### Calculated mean nearest-neighbour distance and density for crystals that contain cadmium

For 8 crystals that contain cadmium, the table gives the mean nearest-neighbour distance and density. These values come from calculations with SevenNet-0, carried out in SevenNet 0.13.0. The mean atomic mass comes straight from the formula and is not an outcome of the calculations.

| crystal | mean nearest-neighbour distance (Å) | mean atomic mass (u) | density (g/cm³) |
|---|---|---|---|
| MgCd2SnO4 (P3m1) | 2.155 | 54.0 | 5.5 |
| Cd4Te3Se (R3m) | 2.801 | 113.9 | 5.4 |
| ZnCd3Se4 (Cm) | 2.591 | 89.8 | 5.3 |
| ZnCd2HgS4 (P3m1) | 2.498 | 77.4 | 5.2 |
| Zn3CdHgS5 (R3m) | 2.407 | 66.9 | 4.9 |
| MgCd2P2 (P-3m1) | 2.668 | 62.2 | 4.9 |
| MgCdTe2 (P-4m2) | 2.833 | 98.0 | 4.6 |
| MgCd2S3 (P3m1) | 2.519 | 57.6 | 3.8 |

- The mean nearest-neighbour distance spans from 2.155 Å for MgCd2SnO4 up to 2.833 Å for MgCdTe2.
- As a rule, though not a strict one, the crystals with a larger mean nearest-neighbour distance are also those with a higher mean atomic mass.
- MgCd2P2 does not fit this tendency: its mean nearest-neighbour distance is larger than that of ZnCd2HgS4 (2.668 Å against 2.498 Å), yet its mean atomic mass is lower (62.2 u against 77.4 u).

Whether all of these crystals can be made is not something such calculations reveal. Some of them exist only on paper.